Calculations with PBE in VASP 6.6.1 give the band gap and density listed below for 8 crystals that contain barium.

| crystal | structure | band gap (eV) | density (g/cm³) |
|---|---|---|---|
| Ba2SrHf4PbO12 | I4/mmm | 3.74 | 8.451 |
| BaZrNi8Sn2 | Cmmm | 0.00 | 8.162 |
| Ba2Ti3PbO9 | P4/mmm | 1.81 | 6.635 |
| Ba2SrHfTi2O9 | Cmmm | 2.11 | 6.463 |
| Ba3CdO4 | Pm-3m | 0.00 | 5.988 |
| BaMnSb2 | I4/mmm | 0.00 | 5.890 |
| Ba4BiSb | Cmcm | 0.00 | 5.355 |
| Ba2Si | Pnma | 0.00 | 4.281 |

The highest density in the table belongs to Ba2SrHf4PbO12, at 8.451 g/cm³, and the lowest to Ba2Si, at 4.281 g/cm³. Crystals with a larger band gap tend to have a higher density as well. The tendency does not hold for every pair. For Ba2SrHfTi2O9, the band gap is larger than for BaZrNi8Sn2 (2.11 eV and 0.00 eV), but the density is lower (6.463 g/cm³ and 8.162 g/cm³).